GPAW was used with LDA to calculate the minimum direct gaps of the 16 crystals of three elements tabulated below. Structures were taken as relaxed with HSE06+D3 prior to the calculations reported here. Mean atomic mass depends only on the formula, so it is listed as given rather than computed.

| crystal | mean atomic mass (u) | minimum direct gap (eV) |
|---|---|---|
| Bi4Sb2Se3 (P-3m1) | 146.3 | 0.5 |
| Bi2Te2S (R-3m) | 141.0 | 0.2 |
| Bi4As2Se3 (P-3m1) | 135.9 | 0.3 |
| SiBiTe3 (R-3) | 124.0 | 0.7 |
| ZrSn3Se8 (P-3m1) | 89.9 | 0.3 |
| PdPt3S8 (R-3m) | 79.0 | 0.6 |
| GaHgCl4 (P-1) | 68.7 | 2.9 |
| Zr3SeS5 (R3) | 57.0 | 1.2 |
| NbInF8 (Amm2) | 36.0 | 3.7 |
| NbGaF8 (Cmmm) | 31.5 | 3.4 |
| NbAlF8 (Amm2) | 27.2 | 4.2 |
| HgH6C2 (P2_1/c) | 25.6 | 4.1 |
| MoH3F3 (R3m) | 22.3 | 2.8 |
| FeC5O5 (C2/c) | 17.8 | 3.6 |
| TeH27C17 (P-1) | 8.0 | 2.1 |
| H27C17S (P-1) | 5.9 | 2.6 |

Sorting the table by mean atomic mass shows that the minimum direct gap is mostly smaller where the mean atomic mass is higher, though not in every case. One counter-example is NbInF8, whose mean atomic mass of 36.0 u is higher than the 8.0 u of TeH27C17. Even so, its minimum direct gap is larger, at 3.7 eV compared with 2.1 eV. Likewise, NbAlF8 has a higher mean atomic mass than H27C17S (27.2 u versus 5.9 u), whilst its minimum direct gap is larger (4.2 eV versus 2.6 eV). The 4 crystals that contain bismuth have a mean minimum direct gap of 0.4 eV. For the remaining entries the mean is 2.6 eV.